Volume per atom and band gap for a set of crystals of space group P-4m2 that contain arsenic

Here are 11 crystals of space group P-4m2 that contain arsenic with their volume per atom and band gap, all calculated with optB88-vdW in CP2K.

| crystal | volume per atom (Å³) | band gap (eV) |
|---|---|---|
| In2AsN | 22.43 | 0.000 |
| Ga2SbAs | 27.30 | 0.000 |
| GaBAs2 | 18.75 | 0.540 |
| Li2Zn2AsP | 16.96 | 0.824 |
| GaAlAs2 | 23.83 | 0.763 |
| AlBAs2 | 18.70 | 0.714 |
| In2AsP | 28.31 | 0.000 |
| GaIn5As6 | 29.07 | 0.000 |
| Al2SbAs | 26.81 | 0.814 |
| B2AsP | 12.81 | 1.196 |
| GaInAs2 | 26.98 | 0.000 |

I see a tendency for the band gap to be smaller in crystals whose volume per atom is larger. Against this tendency, Al2SbAs has a larger volume per atom than GaBAs2 (26.81 Å³ against 18.75 Å³) and yet a larger band gap (0.814 eV against 0.540 eV).